**Calculated elastic constant C44, Poisson's ratio and longitudinal speed of sound for elemental crystals**

Using SIESTA 5.4.2 and WC, we determined the elastic constant C44, Poisson's ratio and longitudinal speed of sound of 9 elemental crystals. The table summarizes these results.

```
crystal,C44 (GPa),Poisson's ratio,longitudinal speed of sound (km/s)
Sn (I4/mmm),13.83,0.3795,3.15
Se (P3_221),44.97,0.2386,3.55
Ta (bcc),76.40,0.3525,4.23
Pd (P6_3/mmc),40.69,0.4021,4.72
Ge (diamond),55.85,0.2310,5.03
Ti (fcc),61.85,0.3881,5.74
Mo (bcc),108.90,0.3046,6.62
Si (P6_3/mmc),45.83,0.2335,8.62
C (diamond),556.74,0.0786,17.95
```

The longitudinal speed of sound ranged from 3.15 km/s for Sn to 17.95 km/s for C. The data showed a general tendency for the elastic constant C44 to be higher where the longitudinal speed of sound was higher. Against this tendency, the longitudinal speed of sound of Si (8.62 km/s) exceeded that of Ta (4.23 km/s), while the elastic constant C44 of Si, at 45.83 GPa, was lower than that of Ta, at 76.40 GPa.